### Calculated density of states near the Fermi level and net spin moment per atom of films with (100) faces

For this report I calculated the density of states near the Fermi level and net spin moment per atom of 10 films with (100) faces, using LDA in GPAW 26.7.0, and the results are gathered in the table below. All structures had first been relaxed with PBEsol, and these relaxed structures were then used for the calculations.

```json
[
  {"crystal": "Ni2Pd(100)", "crystal structure": "Immm", "film": "6.5 Å", "DOS within 0.2 eV of the Fermi level (states/eV per atom)": 1.867, "net moment per atom (μB)": 0.6},
  {"crystal": "InCo2Au(100)", "crystal structure": "–", "film": "7 Å, Co at the surface", "DOS within 0.2 eV of the Fermi level (states/eV per atom)": 1.685, "net moment per atom (μB)": 0.9},
  {"crystal": "Co3Pd2Ir(100)", "crystal structure": "–", "film": "8 Å, Ir at the surface", "DOS within 0.2 eV of the Fermi level (states/eV per atom)": 1.354, "net moment per atom (μB)": 1.2},
  {"crystal": "CaFe2P2(100)", "crystal structure": "I4/mmm", "film": "3.8 Å", "DOS within 0.2 eV of the Fermi level (states/eV per atom)": 1.224, "net moment per atom (μB)": 0.5},
  {"crystal": "Fe2TeSe(100)", "crystal structure": "Pmmn", "film": "7.8 Å", "DOS within 0.2 eV of the Fermi level (states/eV per atom)": 1.063, "net moment per atom (μB)": 0.5},
  {"crystal": "CoCu(100)", "crystal structure": "C2/m", "film": "16.2 Å", "DOS within 0.2 eV of the Fermi level (states/eV per atom)": 0.943, "net moment per atom (μB)": 0.8},
  {"crystal": "CaFe2As2(100)", "crystal structure": "I4/mmm", "film": "7.9 Å", "DOS within 0.2 eV of the Fermi level (states/eV per atom)": 0.923, "net moment per atom (μB)": 0.4},
  {"crystal": "AlFe2B2(100)", "crystal structure": "Cmmm", "film": "4.3 Å", "DOS within 0.2 eV of the Fermi level (states/eV per atom)": 0.898, "net moment per atom (μB)": 0.4},
  {"crystal": "Mo2SeO3(100)", "crystal structure": "–", "film": "9 Å, Se at the surface", "DOS within 0.2 eV of the Fermi level (states/eV per atom)": 0.739, "net moment per atom (μB)": 0.2},
  {"crystal": "Mo2SO3(100)", "crystal structure": "–", "film": "9 Å, S at the surface", "DOS within 0.2 eV of the Fermi level (states/eV per atom)": 0.732, "net moment per atom (μB)": 0.2}
]
```

- Broadly speaking, the density of states near the Fermi level and the net spin moment per atom rise together, though there are some exceptions.
- One exception concerns Ni2Pd(100) and Co3Pd2Ir(100). The density of states near the Fermi level is higher for Ni2Pd(100) (1.867 states/eV per atom) than for Co3Pd2Ir(100) (1.354 states/eV per atom), while the net spin moment per atom of Ni2Pd(100), at 0.6 μB, is smaller than that of Co3Pd2Ir(100), at 1.2 μB.
- Averaged over the 3 crystals that contain cobalt, the net spin moment per atom is 1.0 μB, compared with 0.4 μB for the rest.